## Crystals that contain gallium: computed formation energy, density and volume per atom

The formation energy, density and volume per atom of 9 crystals that contain gallium, calculated at the SevenNet-l3i5 level with SevenNet, are listed in the table. The mean atomic mass column is determined by the formula of each crystal, not by the calculations.

\begin{tabular}{lrrrr}
\hline
crystal & formation energy (eV/atom) & mean atomic mass (u) & density (g/cm³) & volume per atom (Å³) \\
\hline
GaFe2Co (Heusler) & -0.11 & 60.09 & 8.327 & 11.98 \\
AlGa2InO6 (P-3m1) & -1.97 & 37.72 & 5.697 & 11.00 \\
AlGaIn2As4 (P-4m2) & -0.32 & 78.25 & 4.882 & 26.61 \\
AlGa5As6 (P3m1) & -0.36 & 68.76 & 4.804 & 23.77 \\
Al2GaInSbAs3 (P1) & -0.31 & 73.13 & 4.520 & 26.87 \\
GaAlAs2 (Pm) & -0.42 & 61.64 & 4.312 & 23.74 \\
Al3Ga2 (C2/m) & 0.02 & 44.08 & 4.212 & 17.38 \\
AlGa5P6 (Cm) & -0.46 & 46.79 & 3.731 & 20.82 \\
Al2GaF9 (P4/mmm) & -3.26 & 24.56 & 3.220 & 12.66 \\
\hline
\end{tabular}

The upper end of the volume per atom range is occupied by Al2GaInSbAs3 (26.87 Å³) and the lower end by AlGa2InO6 (11.00 Å³). A higher mean atomic mass is generally accompanied by a larger volume per atom, although the trend is not strict. One counterexample is found in GaFe2Co, whose mean atomic mass is higher than that of Al3Ga2 (60.09 u against 44.08 u) while its volume per atom is smaller (11.98 Å³ against 17.38 Å³). Averaged over the 4 crystals that contain arsenic, the volume per atom amounts to 25.25 Å³. The average over the rest of the table is 14.77 Å³.